Here we turn to 13 crystals of three elements. Their minimum optical phonon frequency and density, as listed in the table, come from calculations with PET-MAD-S 1.6 performed in UPET 0.3.1.

```json
[
  {"crystal": "TiNbC", "structure": "P3m1", "min. optical phonon at Γ (cm⁻¹)": 195.6, "density (g/cm³)": 6.22},
  {"crystal": "LiCuAu", "structure": "Imma", "min. optical phonon at Γ (cm⁻¹)": 57.8, "density (g/cm³)": 9.31},
  {"crystal": "Zr2SiGe", "structure": "Pmmm", "min. optical phonon at Γ (cm⁻¹)": -46.0, "density (g/cm³)": 6.28},
  {"crystal": "TaReSi4", "structure": "C2/m", "min. optical phonon at Γ (cm⁻¹)": 128.0, "density (g/cm³)": 9.80},
  {"crystal": "MgSnN2", "structure": "R3m", "min. optical phonon at Γ (cm⁻¹)": 135.5, "density (g/cm³)": 5.03},
  {"crystal": "In5TlBi6", "structure": "P-4m2", "min. optical phonon at Γ (cm⁻¹)": 22.5, "density (g/cm³)": 9.14},
  {"crystal": "Si2GeSn", "structure": "R3m", "min. optical phonon at Γ (cm⁻¹)": 62.5, "density (g/cm³)": 4.26},
  {"crystal": "MgZr2Ti", "structure": "P4/mmm", "min. optical phonon at Γ (cm⁻¹)": 98.8, "density (g/cm³)": 4.88},
  {"crystal": "Al3Pd4Pb", "structure": "R3", "min. optical phonon at Γ (cm⁻¹)": 85.5, "density (g/cm³)": 9.29},
  {"crystal": "InAu3Ge4", "structure": "P-3m1", "min. optical phonon at Γ (cm⁻¹)": 13.6, "density (g/cm³)": 9.96},
  {"crystal": "MoTeO6", "structure": "Cmcm", "min. optical phonon at Γ (cm⁻¹)": -218.1, "density (g/cm³)": 4.88},
  {"crystal": "Zr2P2S", "structure": "P-3m1", "min. optical phonon at Γ (cm⁻¹)": 11.2, "density (g/cm³)": 4.66},
  {"crystal": "Mg5Cd3S8", "structure": "P-42m", "min. optical phonon at Γ (cm⁻¹)": 55.7, "density (g/cm³)": 3.14}
]
```

No crystal in the table exceeds InAu3Ge4 in density (9.96 g/cm³), and none falls below Mg5Cd3S8 (3.14 g/cm³). Across these crystals, minimum optical phonon frequency and density appear to vary independently of one another. The crystals TiNbC and Zr2SiGe have nearly the same density (6.22 g/cm³ and 6.28 g/cm³), yet they differ clearly in minimum optical phonon frequency, with 195.6 cm⁻¹ and -46.0 cm⁻¹. Among the phonon frequencies tabulated here, those with a negative sign should be read as imaginary. An imaginary frequency signals that the structure cannot be stable in this form.